Point defects in crystals that contain hafnium compared by maximum shift of a host atom and outward shift of the neighbours

Here are 15 point defects in crystals that contain hafnium with their maximum shift of a host atom and outward shift of the neighbours, all calculated with PBEsol in GPAW 26.7.0.

\begin{tabular}{lrrrr}
\hline
crystal & crystal structure & defect & max. shift of a host atom (Å) & mean outward shift of neighbours (Å) \\
\hline
Cs2HfCl6 & Fm-3m & Hf vacancy, cell of 35 atoms & 1.176 & -0.194 \\
HfS2 & – & S-on-Hf antisite, sheet, cell of 36 atoms & 0.863 & -0.050 \\
Hf2SnS6 & – & S vacancy (next to 3 Hf), sheet, cell of 26 atoms & 0.511 & 0.311 \\
HfSi2 & Cmcm & Hf-on-Si antisite (next to 6 Hf and 2 Si), cell of 30 atoms & 0.223 & 0.039 \\
HfCo2 & cubic Laves & Co-on-Hf antisite, cell of 24 atoms & 0.217 & -0.053 \\
HfTi2TaSi8 & Pm & Ti-on-Si antisite (site 6 of 8), cell of 24 atoms & 0.216 & 0.020 \\
HfGeO4 & I4\_1/a & Ge-on-Hf antisite, cell of 24 atoms & 0.195 & -0.040 \\
HfGe2N4 & R3m & Hf vacancy (4-fold site), cell of 27 atoms & 0.156 & 0.139 \\
YHfFe4 & F-43m & Fe vacancy, cell of 23 atoms & 0.133 & 0.045 \\
Hf4BC3 & Pm-3m & Hf vacancy (next to 6 C), cell of 31 atoms & 0.098 & 0.098 \\
HfPdSi & Pnma & Pd-on-Hf antisite, cell of 24 atoms & 0.081 & -0.020 \\
HfSiSe & P4/nmm & Si-on-Se antisite, −1\% biaxial strain in the (001) plane, cell of 24 atoms & 0.040 & -0.031 \\
ZrHf & WC type & Hf vacancy, cell of 35 atoms & 0.030 & -0.014 \\
Zr3HfO8 & I-42m & Hf-on-Zr antisite (site 2 of 2), cell of 24 atoms & 0.023 & 0.007 \\
ZrHfO4 & Pmmn & Zr-on-Hf antisite, cell of 48 atoms & 0.016 & -0.003 \\
\hline
\end{tabular}

The Hf vacancy in Cs2HfCl6 has the smallest outward shift of the neighbours, -0.194 Å, and the S vacancy in Hf2SnS6 the largest, 0.311 Å. Here the maximum shift of a host atom and the outward shift of the neighbours seem unrelated, at least in any way the table makes clear.